Using GPAW and PBEsol, we determined the minimum direct gap, mean nearest-neighbour distance and ionisation energy of 14 films that contain vanadium. The table summarizes these results.

```
crystal,crystal structure,film,minimum direct gap (eV),mean nearest-neighbour distance (Å),ionisation energy (eV)
BiVO4(001),I4_1/a,11.6 Å,2.1,1.818,7.2
VAlC2(11-20),R3m,8.1 Å,0.7,1.868,4.5
TaVO5(010),P2_1/m,5.6 Å,2.2,1.770,6.9
LuVO4(001),I4_1/a,11.0 Å,2.5,1.806,7.4
VSbTe4(100),Pmn2_1,3.6 Å,0.6,2.531,5.0
MgV2O6(110),C2/m,13.0 Å,2.2,1.724,7.5
YVPb2O6(010),Amm2,12.4 Å,2.1,1.970,6.2
YVO4(110),I4_1/amd,7.5 Å,2.7,1.801,7.5
NbVO5(010),Cm,7.4 Å,2.0,1.725,7.0
KVSe2(001),C2/c,7.8 Å,0.3,2.529,4.1
VBS4(100),I-4,5.0 Å,0.4,1.981,5.9
LaVN2F2(110),Imma,8.0 Å,1.5,1.872,5.5
VGaC2(11-20),R3m,6.5 Å,0.7,1.875,4.4
NbVBi2O8(100),I-4m2,7.4 Å,3.0,1.849,7.2
```

In general, a larger minimum direct gap went together with a higher ionisation energy, although not in every case. The comparison of NbVBi2O8(100) with MgV2O6(110) ran counter to this: a minimum direct gap of 3.0 eV against 2.2 eV came with an ionisation energy of 7.2 eV against 7.5 eV, so the ionisation energy of NbVBi2O8(100) was lower. A second deviation was observed for VAlC2(11-20), whose minimum direct gap of 0.7 eV exceeded the 0.4 eV of VBS4(100), and whose ionisation energy of 4.5 eV was nonetheless lower than that of VBS4(100) (5.9 eV). Grouping the crystals showed a mean ionisation energy of 7.1 eV for the 8 that contain oxygen, against 4.9 eV for all others.